## Table of change in volume per atom and density of states near the Fermi level for point defects in crystals that contain copper

The values in this table are calculated change in volume per atom and density of states near the Fermi level for 8 point defects in crystals that contain copper, obtained with PBE as implemented in GPAW 26.7.0.

| crystal | crystal structure | defect | change in volume (%) | DOS within 0.4 eV of the Fermi level (states/eV per atom) |
|---|---|---|---|---|
| CuAsS | Pnma | Ag-doped, cell of 24 atoms | 2.35 | 0.111 |
| Cu3Pt2Ir | P3m1 | 25% Ga | -0.36 | 0.762 |
| Cu3Au | Cu3Au type | Cd-doped, cell of 32 atoms | 0.48 | 0.312 |
| CsCu4As3 | P4/mmm | Si-doped, cell of 32 atoms | -0.71 | 0.481 |
| CuAu3 | P4/mmm | In-doped, +1.5% biaxial strain in the (001) plane, cell of 32 atoms | 0.58 | 0.302 |
| CuRh2Se4 | spinel | 12.5% As | -0.97 | 0.438 |
| Cu | fcc | Co-doped, cell of 27 atoms | -0.31 | 0.401 |
| Al4CuIr | I422 | Zn-doped, cell of 24 atoms | 0.77 | 0.406 |

Crystals with a higher density of states near the Fermi level mostly have a smaller change in volume per atom. Cu3Pt2Ir with 25% Ga and CuRh2Se4 with 12.5% As go against this tendency. The density of states near the Fermi level of Cu3Pt2Ir with 25% Ga is higher (0.762 states/eV per atom against 0.438 states/eV per atom), yet its change in volume per atom is larger: -0.36 % against -0.97 %. Zn-doped Al4CuIr compared with Cd-doped Cu3Au gives a second exception. Its density of states near the Fermi level is higher (0.406 states/eV per atom against 0.312 states/eV per atom), and its change in volume per atom is nevertheless larger (0.77 % against 0.48 %). The density of states near the Fermi level is highest for Cu3Pt2Ir with 25% Ga (0.762 states/eV per atom) and lowest for Ag-doped CuAsS (0.111 states/eV per atom).